We compute the mean nearest-neighbour distance, density and band gap of 10 crystals that contain zinc with PBE, using SIESTA, and collect the results in the table below. The mean atomic mass does not come from the calculations but follows directly from the formula.

| crystal | structure | mean nearest-neighbour distance (Å) | density (g/cm³) | band gap (eV) | mean atomic mass (u) |
|---|---|---|---|---|---|
| YZnNi4 | Cmmm | 2.503 | 7.62 | 0.00 | 65 |
| Zn3Cd2O5 | Imm2 | 2.041 | 5.95 | 0.24 | 50 |
| Zn4Ni3Ag | Cmmm | 2.556 | 8.66 | 0.00 | 68 |
| SrZn5 | P6/mmm | 2.701 | 6.44 | 0.00 | 69 |
| ZnAlGaSe4 | I-4 | 2.451 | 4.54 | 1.87 | 68 |
| Ba2Ca2LiMg3Zn4 | Pm | 3.053 | 3.76 | 0.00 | 58 |
| MgZn2 | cubic Laves | 2.732 | 5.28 | 0.00 | 52 |
| TiZnRh2 | P4/mmm | 2.647 | 9.35 | 0.00 | 80 |
| ZnCd5S6 | P31m | 2.489 | 4.51 | 1.35 | 68 |
| Zn4CdO5 | R3m | 2.014 | 5.68 | 0.25 | 45 |

A larger mean nearest-neighbour distance mostly goes with a smaller band gap in this set. The trend does not hold for ZnAlGaSe4 and Zn4CdO5. Although the mean nearest-neighbour distance of ZnAlGaSe4 is larger (2.451 Å against 2.014 Å), its band gap is larger (1.87 eV against 0.25 eV). The table spans mean nearest-neighbour distance values between 2.014 Å, for Zn4CdO5, and 3.053 Å, for Ba2Ca2LiMg3Zn4.